### Crystals of space group P-6m2 that contain germanium: net spin moment per atom outside the frozen 4f shells and formation energy

Here we collect the net spin moment per atom outside the frozen 4f shells and formation energy of 6 crystals of space group P-6m2 that contain germanium. Every value was calculated with PBE, using VASP 6.6.1.

```
crystal       net moment per atom, without frozen 4f (μB)  formation energy (eV/atom)
ErNi6Ge4                                              0.0                       -0.48
Er2V12GaGe11                                          0.0                       -0.42
TmV6GaGe5                                             0.0                       -0.41
TbFeGe                                                0.1                       -0.42
DyMn6GaGe5                                            0.9                       -0.29
TbFe6Ge4                                              1.0                       -0.20
```

On the whole, crystals with a higher formation energy also have a larger net spin moment per atom outside the frozen 4f shells, though not every pair follows this. Not every crystal fits, though. TmV6GaGe5 has a higher formation energy than TbFeGe (-0.41 eV/atom against -0.42 eV/atom), yet a smaller net spin moment per atom outside the frozen 4f shells (0.0 μB against 0.1 μB).